### Density and band gap of crystals that contain phosphorus

For 10 crystals that contain phosphorus, the density and band gap given here were calculated with LDA, using the unnamed plane-wave code.

```
crystal,density (g/cm³),band gap (eV)
AlP (wurtzite),2.40,1.8
AlP (zinc blende),2.40,1.4
GaP (wurtzite),4.27,1.3
ZnGeP2 (chalcopyrite),4.33,1.0
ZnSnP2 (I-42d),4.71,0.8
BP (rock salt),3.58,0.0
WP2 (Cmc2_1),9.53,0.0
InP (rock salt),6.09,0.0
NbP (I4_1md),6.71,0.0
LaRuPO (P4/nmm),7.21,0.0
```

The density and the band gap tend to move in opposite directions: where the density is higher, the band gap is mostly smaller. The tendency does not hold for ZnSnP2 and BP. With a density of 4.71 g/cm³, ZnSnP2 exceeds BP (3.58 g/cm³) in this respect, but its band gap of 0.8 eV is larger than that of BP, which is 0.0 eV. Calculations with LDA typically yield band gaps below the measured ones.